# Results for crystals that contain oxygen: calculated maximum zone-centre phonon frequency without LO shift, minimum optical phonon frequency and formation energy

For each of 7 crystals that contain oxygen, the maximum zone-centre phonon frequency without LO shift, minimum optical phonon frequency and formation energy given in the table were obtained from PBE calculations carried out with the unnamed plane-wave code.

| crystal | structure | max. phonon at Γ, no LO shift (cm⁻¹) | min. optical phonon at Γ (cm⁻¹) | formation energy (eV/atom) |
|---|---|---|---|---|
| SrCaO2 | R-3m | 435.55 | 129.23 | -2.8081 |
| AlFe2BiO6 | R3 | 595.82 | 109.53 | -1.5679 |
| Li2Mn3CdO8 | R-3m | 625.36 | 89.24 | -1.7364 |
| TaWO4 | Cmmm | 684.36 | 124.06 | -2.1710 |
| HfTi2Pb3O9 | P4/mmm | 711.24 | -228.99 | -2.3262 |
| SrHf2PbO6 | Amm2 | 737.56 | -36.09 | -2.8981 |
| ZrHfSi2O8 | Pmmm | 904.41 | -293.03 | -2.7050 |

On the whole, a higher maximum zone-centre phonon frequency without LO shift is accompanied by a lower minimum optical phonon frequency. An exception is TaWO4. Its maximum zone-centre phonon frequency without LO shift (684.36 cm⁻¹) is higher than that of AlFe2BiO6 (595.82 cm⁻¹), yet its minimum optical phonon frequency, 124.06 cm⁻¹, is higher than the 109.53 cm⁻¹ of AlFe2BiO6. Of the crystals in the table, 3 contain hafnium. Their minimum optical phonon frequency averages -186.04 cm⁻¹, against 113.02 cm⁻¹ for the others. Of all entries, SrCaO2 has the highest minimum optical phonon frequency and ZrHfSi2O8 the lowest minimum optical phonon frequency, at 129.23 cm⁻¹ and -293.03 cm⁻¹ respectively.

In the table of phonon frequencies, negative values denote imaginary frequencies, which indicate that the structure is not stable in this form.